# Table: defect formation energy and maximum shift of a host atom for hydrogen interstitials

Here we collect 10 hydrogen interstitials and their defect formation energy and maximum shift of a host atom. Every value was calculated with MACE-MPA-0, using MACE 0.3.16.

| crystal | crystal structure | defect | defect formation energy (eV) | max. shift of a host atom (Å) |
|---|---|---|---|---|
| Ga2AsP | Cm | H interstitial, −0.75% biaxial strain in the (11-20) plane, cell of 37 atoms | 1.131 | 0.669 |
| InAs | wurtzite | H interstitial, +2% biaxial strain in the (0001) plane, cell of 37 atoms | 1.183 | 0.654 |
| Al7Ni | I4/mmm | H interstitial, cell of 33 atoms | 0.438 | 0.350 |
| LiNbO3 | R3c | H interstitial, cell of 41 atoms | −0.920 | 0.257 |
| Al6P5N | P31m | H interstitial, cell of 37 atoms | 0.830 | 0.228 |
| SiSn3O8 | R-3 | H interstitial, cell of 25 atoms | −0.037 | 0.223 |
| K2TaNbO6 | P4/mmm | H interstitial, cell of 41 atoms | 2.450 | 0.214 |
| Y2ScAlO6 | P-6m2 | H interstitial, cell of 31 atoms | 1.153 | 0.164 |
| Zr2HfN3 | I4/mmm | H interstitial, cell of 31 atoms | 0.806 | 0.117 |
| Cu3Ag | Cu3Au type | H interstitial, cell of 33 atoms | 0.085 | 0.032 |

The defect formation energy ranges from −0.920 eV for the H interstitial in LiNbO3 up to 2.450 eV for the H interstitial in K2TaNbO6. The maximum shift of a host atom and the defect formation energy show no obvious trend against each other in this set. For the defect energies, atoms are exchanged with the pure elements, and the defects carry no charge.